MACE-MPA-0 calculations in MACE 0.3.16 gave the Poisson's ratio and Debye temperature listed here for 17 crystals that contain indium. The column of mean atomic mass is taken from the formula alone. Such calculations cannot tell whether each of these crystals can be made. Some exist only on paper.

| crystal | structure | Poisson's ratio | mean atomic mass (u) | elastic Debye temperature (K) |
|---|---|---|---|---|
| Al3InO6 | R32 | 0.279 | 29.2 | 723 |
| In2Ni3Pd | P-6m2 | 0.316 | 85.4 | 289 |
| Al2GaInN4 | P2/m | 0.271 | 36.8 | 697 |
| In4Ni3Pt | R3 | 0.383 | 103.8 | 211 |
| InAlN2 | P-4m2 | 0.297 | 42.5 | 520 |
| Nb3InN4 | Pm-3m | 0.407 | 56.2 | 399 |
| AlInSe2 | P4/mmm | 0.306 | 74.9 | 227 |
| GaIn5N6 | Pmm2 | 0.310 | 60.7 | 377 |
| InAg6Sn | P4/mmm | 0.384 | 110.1 | 167 |
| Sc3InO6 | Pc | 0.296 | 34.6 | 584 |
| InCdSbS | R3m | 0.334 | 95.3 | 189 |
| AlGa2In2Sb2As3 | Cm | 0.293 | 86.4 | 240 |
| In3Ru2Pb | Pmna | 0.297 | 125.6 | 247 |
| ScInBi2O6 | R-3 | 0.264 | 67.4 | 351 |
| In2Ni3Au | P6/mmm | 0.330 | 100.4 | 261 |
| In4AsP3 | P-43m | 0.322 | 78.4 | 260 |
| GaInBiAs | Cm | 0.333 | 117.1 | 168 |

Crystals with a higher Debye temperature mostly have a lower mean atomic mass. In3Ru2Pb goes against this: its Debye temperature is higher than that of InCdSbS (247 K against 189 K), yet its mean atomic mass is higher (125.6 u against 95.3 u). In2Ni3Au is another exception: its Debye temperature is higher than that of AlInSe2 (261 K against 227 K), yet its mean atomic mass of 100.4 u is higher than the 74.9 u of AlInSe2. Averaged over the 3 crystals that contain oxygen, the Debye temperature is 553 K, against 304 K for the remainder.